This table collects calculated values of effective electron mass, minimum direct gap and effective hole mass for 11 crystals of three elements. The calculations used PBE+SOC as implemented in GPAW. The structures used here come from an earlier relaxation with PBEsol.

```
crystal	electron mass (mₑ)	minimum direct gap (eV)	hole mass (mₑ)
AlGa2As3 (Cm)	0.06	0.73	0.1
Zn3Te2Se (P3m1)	0.08	0.37	0.1
Ga2AsP (R3m)	0.09	0.98	0.1
Al3SbAs2 (P3m1)	0.10	0.49	0.2
Cu4BrCl3 (P3m1)	0.21	0.63	0.8
ZrSnC2 (P-4m2)	0.31	0.67	0.6
Al2AsP (R3m)	0.32	2.14	0.3
CsAuSe (Cmcm)	0.41	1.87	0.8
Zr2SN2 (P6_3/mmc)	0.43	1.63	0.5
Hf2SN2 (P6_3/mmc)	0.45	1.88	0.4
TiPtGe (half-Heusler)	0.53	1.60	0.7
```

At 2.14 eV, the minimum direct gap of Al2AsP is the largest in the table. At the other end stands Zn3Te2Se, with 0.37 eV. The effective electron mass and the minimum direct gap mostly rise together in this table. The tendency does not hold for TiPtGe and Al2AsP. Although the effective electron mass is larger for TiPtGe, at 0.53 mₑ compared with 0.32 mₑ, its minimum direct gap of 1.60 eV is smaller than the 2.14 eV of Al2AsP. A further exception appears when Al3SbAs2 is compared with AlGa2As3. Here Al3SbAs2 shows the larger effective electron mass (0.10 mₑ against 0.06 mₑ). Yet its minimum direct gap of 0.49 eV is smaller than the 0.73 eV found for AlGa2As3.